The table lists the maximum shift of a host atom, defect formation energy and gap between filled and empty levels of 9 point defects in crystals that contain chlorine. The values were calculated with PBE in Quantum ESPRESSO 7.5.

```
crystal	crystal structure	defect	max. shift of a host atom (Å)	defect formation energy (eV)	gap between filled and empty levels (eV)
Li6ZnCl8	Fm-3m	F interstitial, cell of 31 atoms	1.169	-0.28	0.7
TlCl	rock salt	Cl interstitial, cell of 33 atoms	0.579	0.79	0.0
Au2BrCl	I4_1md	Au-on-Cl antisite, −2.4% biaxial strain in the (001) plane, cell of 32 atoms	1.056	1.73	1.7
CsMgCl3	P6_3/mmc	Cs interstitial, cell of 31 atoms	2.396	2.53	0.4
LuBi2ClO4	P4/mmm	Cl vacancy, cell of 31 atoms	0.020	3.06	0.0
K3Mn2Cl7	I4/mmm	Cl vacancy (site 3 of 3), cell of 23 atoms	0.287	3.16	0.0
NaCl	rock salt	Cu interstitial, cell of 33 atoms	0.313	4.02	0.0
K3BrCl2	P-6m2	K vacancy (next to 3 Br and 3 Cl), cell of 23 atoms	0.356	4.62	0.0
CdCl2	–	Cd vacancy, sheet, cell of 35 atoms	0.147	5.76	0.0
```

The defect formation energy ranges from -0.28 eV for the F interstitial in Li6ZnCl8 to 5.76 eV for the Cd vacancy in CdCl2. Most crystals with a larger maximum shift of a host atom show a lower defect formation energy. The K vacancy in K3BrCl2 and the Cl vacancy in LuBi2ClO4 are an exception. The K vacancy in K3BrCl2 has the larger maximum shift of a host atom (0.356 Å against 0.020 Å). Yet its defect formation energy is higher, at 4.62 eV against 3.06 eV. The defects are neutral. Their energies are for atoms exchanged with the pure elements.